The following 9 antimony-doped crystals that contain phosphorus are listed with their gap between filled and empty levels, distance to the site's neighbours and change in volume per atom, as calculated in VASP with r2SCAN.

| crystal | crystal structure | defect | gap between filled and empty levels (eV) | mean distance to neighbours (Å) | change in volume (%) |
|---|---|---|---|---|---|
| Sr2ZnBiP | P2_1/m | Sb-doped, cell of 30 atoms | 0.63 | 2.66 | -0.5 |
| Al4As3P | Pmm2 | Sb-doped, cell of 32 atoms | 1.56 | 2.61 | 1.6 |
| AlGa2As2P | Imm2 | Sb-doped, cell of 30 atoms | 1.65 | 2.59 | 1.7 |
| AlGa4As4P | R3m | Sb-doped, cell of 30 atoms | 0.96 | 2.58 | 1.7 |
| CdSiP2 | I-42d | Sb-doped, cell of 32 atoms | 0.00 | 2.57 | 3.1 |
| Ga2AsP | P-4m2 | Sb-doped, cell of 32 atoms | 1.28 | 2.57 | 1.6 |
| Al4As2PN | Cm | Sb-doped, cell of 32 atoms | 0.02 | 2.56 | 2.5 |
| Ag3PS4 | Pmn2_1 | Sb-doped, cell of 32 atoms | 0.00 | 2.52 | 1.4 |
| TiPN3 | Amm2 | Sb-doped, cell of 30 atoms | 0.00 | 2.03 | 1.2 |

Distance to the site's neighbours and gap between filled and empty levels tend to rise together: where distance to the site's neighbours is larger, gap between filled and empty levels is mostly larger. Sb-doped Sr2ZnBiP and Sb-doped AlGa2As2P depart from this. The distance to the site's neighbours of Sb-doped Sr2ZnBiP is larger (2.66 Å against 2.59 Å), but its gap between filled and empty levels is smaller (0.63 eV against 1.65 eV). Similar distance to the site's neighbours, different gap between filled and empty levels: Sb-doped AlGa4As4P (2.58 Å, 0.96 eV) and Sb-doped CdSiP2 (2.57 Å, 0.00 eV).